# Computed minimum direct gaps for crystals of space group P3m1

For this sheet I ran GLLB-SC calculations in GPAW on 16 crystals of space group P3m1. The table gives the resulting minimum direct gaps. Before these calculations, I relaxed the crystal structures with HSE06. The column of mean atomic mass needs no calculation, since the formula determines it.

| crystal | minimum direct gap (eV) | mean atomic mass (u) |
|---|---|---|
| GaBN2 | 5.11 | 27.14 |
| ScBN2 | 4.28 | 20.95 |
| SiC | 4.11 | 20.05 |
| AlGa2N3 | 4.00 | 34.74 |
| MgCdS2 | 3.63 | 50.21 |
| AlAgS2 | 3.21 | 49.74 |
| MgZnPbSe3 | 2.57 | 88.97 |
| ZnCdPbSe3 | 2.21 | 103.65 |
| AgGaS2 | 2.10 | 60.43 |
| ZnSnPbSe3 | 2.04 | 104.70 |
| ZnBePbSe3 | 1.81 | 86.42 |
| ZnHgPbSe3 | 1.44 | 118.35 |
| AlInAs2 | 1.32 | 72.91 |
| GaInP2 | 1.16 | 61.62 |
| SiGe | 1.15 | 50.36 |
| MgSnPbSe3 | 0.76 | 97.85 |

In this table GaBN2 has the largest minimum direct gap, 5.11 eV, and MgSnPbSe3 the smallest, 0.76 eV. The mean atomic mass and the minimum direct gap tend to move in opposite directions: where the mean atomic mass is higher, the minimum direct gap is mostly smaller. One counterexample is ZnCdPbSe3 compared with SiGe. Its mean atomic mass is higher (103.65 u versus 50.36 u), while its minimum direct gap is larger (2.21 eV versus 1.15 eV).